We calculated formation energy, minimum optical phonon frequency and maximum zone-centre phonon frequency without LO shift for 7 crystals that contain zinc with PBEsol, using VASP 6.6.1, and put the results in the table below.

```
crystal       structure  formation energy (eV/atom)  min. optical phonon at Γ (cm⁻¹)  max. phonon at Γ, no LO shift (cm⁻¹)
BaZnCl2F2          R-3m                       -2.05                             -168                                426.70
SrZn2Ge2         I4/mmm                       -0.39                              -48                                230.12
Hf3Zn              Pmm2                        0.02                               53                                152.90
ZnHgP      half-Heusler                        0.27                               77                                127.79
Zn3Ni2Cu         P4/mmm                       -0.21                              108                                260.81
ZnPt3        Cu3Au type                       -0.32                              112                                199.04
Mg3ZnO4            Cmmm                       -2.47                              156                                556.83
```

The range of formation energy runs from -2.47 eV/atom for Mg3ZnO4 up to 0.27 eV/atom for ZnHgP. Formation energy and maximum zone-centre phonon frequency without LO shift mostly pull in opposite directions in this table. One exception is Zn3Ni2Cu against SrZn2Ge2: Zn3Ni2Cu has the higher formation energy (-0.21 eV/atom versus -0.39 eV/atom), but its maximum zone-centre phonon frequency without LO shift is higher, 260.81 cm⁻¹ versus 230.12 cm⁻¹.

Keep in mind what a negative entry means here. It is an imaginary phonon frequency, and it signals that the crystal is not stable in the form we computed.